### Mean nearest-neighbour distance, formation energy and density of selected crystals that contain titanium

Using SevenNet at the SevenNet-0 level, the mean nearest-neighbour distance, formation energy and density were obtained for 17 crystals that contain titanium. They are listed below.

\begin{tabular}{lrrr}
\hline
crystal & mean nearest-neighbour distance (Å) & formation energy (eV/atom) & density (g/cm³) \\
\hline
Ti2Cu3 (P4/nmm) & 2.587 & -0.1467 & 6.882 \\
TiMnCo2 (Heusler) & 2.535 & -0.3140 & 7.305 \\
Ti6PdPt (P4/mmm) & 2.819 & -0.4692 & 7.514 \\
TiTaSi4 (Amm2) & 2.529 & -0.5118 & 6.374 \\
Ti2Ta2NbVC6 (Amm2) & 2.157 & -0.6887 & 8.783 \\
ZrTiSiGe (Pm) & 2.590 & -0.7761 & 5.856 \\
HfTiSi2 (P2\_1/m) & 2.535 & -0.8160 & 7.257 \\
Ti4Al2CN (P-3m1) & 2.286 & -1.0011 & 4.129 \\
Ti2Ta3N5 (P-6m2) & 2.201 & -1.2505 & 11.088 \\
ZrTiN2 (P-6m2) & 2.200 & -1.6442 & 6.341 \\
CdTiO3 (cubic perovskite) & 2.103 & -2.1128 & 5.902 \\
PbTiO3 (I4/mcm) & 2.129 & -2.3255 & 8.039 \\
ZrTiPb2O6 (Fm-3m) & 2.173 & -2.3716 & 7.899 \\
Ba2TiSnO6 (P4/mmm) & 2.195 & -2.6772 & 6.421 \\
TiNbO4 (Cmmm) & 2.001 & -2.7580 & 4.936 \\
ZrTi2TaO8 (Cmm2) & 1.995 & -3.0583 & 5.834 \\
ZrHf2TiO8 (P1) & 2.004 & -3.3898 & 7.460 \\
\hline
\end{tabular}

Where the formation energy is higher, the mean nearest-neighbour distance is mostly larger too. Ti2Ta2NbVC6 and Ti2Ta3N5 go against this: Ti2Ta2NbVC6 has the higher formation energy (-0.6887 eV/atom against -1.2505 eV/atom), yet its mean nearest-neighbour distance is smaller (2.157 Å against 2.201 Å). Of all the entries, Ti6PdPt has the largest mean nearest-neighbour distance, at 2.819 Å. The smallest is that of ZrTi2TaO8, at 1.995 Å.